**Exercise: density of states near the Fermi level and work function across films with (010) faces**

Here 11 films with (010) faces are compared by their density of states near the Fermi level and work function, each value calculated with r2SCAN as implemented in VASP 6.6.1. Structural relaxation was not part of these runs: it had been done before with PBEsol.

```
crystal        crystal structure    film  DOS within 0.2 eV of the Fermi level (states/eV per atom)  work function (eV)
NiAs2(010)                  Pnnm   5.8 Å                                                      0.748                 4.7
ZrPtSi2(010)              Pmc2_1   6.9 Å                                                      0.654                 3.0
Nb6AsP5(010)                Imm2  15.1 Å                                                      0.386                 4.6
PdPtSi2(010)              Pmn2_1   5.6 Å                                                      0.529                 5.1
Ti2CN(010)                  Pmmn   8.5 Å                                                      0.198                 3.4
TiGe2(010)                  Immm   7.0 Å                                                      0.552                 4.3
Na6ZnSn2(010)               C2/m   5.4 Å                                                      0.155                 2.3
CuRuBC(010)                 Amm2   3.5 Å                                                      0.724                 4.7
Ta2NbN3(010)                Amm2   5.9 Å                                                      0.543                 4.4
AuSe(010)                   C2/m   7.5 Å                                                      0.468                 5.2
PdPtSi(010)                 C2/m   3.9 Å                                                      0.461                 5.2
```

Comparing density of states near the Fermi level with work function row by row, no consistent pattern appears. Of all entries, NiAs2(010) shows the highest density of states near the Fermi level (0.748 states/eV per atom), while Na6ZnSn2(010) shows the lowest (0.155 states/eV per atom).